The bulk modulus and elastic constant C11 of crystals of space group R-3m from calculation

Here we turn to 15 crystals of space group R-3m. Their bulk modulus and elastic constant C11, as listed in the table, come from calculations with PBEsol performed in GPAW 26.7.0.

| crystal | bulk modulus (GPa) | C11 (GPa) |
|---|---|---|
| ScAlN2 | 233.70 | 478.6 |
| YInN2 | 174.39 | 331.9 |
| TiTaSi2 | 144.62 | 212.0 |
| LiScS2 | 60.80 | 139.2 |
| KLuF4 | 57.78 | 112.8 |
| RbLuF4 | 57.87 | 99.8 |
| BaCaF4 | 71.09 | 94.1 |
| MgPbSe2 | 59.38 | 94.0 |
| AlCuSe2 | 65.99 | 91.7 |
| CsLuF4 | 56.13 | 88.7 |
| BaPbS2 | 52.74 | 85.9 |
| CsYSe2 | 38.94 | 69.6 |
| Li4PCl | 24.03 | 68.4 |
| RbLuTe2 | 31.10 | 58.1 |
| Li5Zr2 | 26.72 | 50.2 |

Within this set, ScAlN2 shows the highest bulk modulus and Li4PCl the lowest. Crystals with a higher bulk modulus tend to have a higher elastic constant C11 as well. The tendency is not without exceptions. Thus AlCuSe2 has a higher bulk modulus than KLuF4 (65.99 GPa against 57.78 GPa), yet its elastic constant C11 is lower: 91.7 GPa compared with 112.8 GPa. Along KLuF4 57.78 GPa, RbLuF4 57.87 GPa, CsLuF4 56.13 GPa, where only one element changes as one goes down its group, the bulk modulus follows no single direction.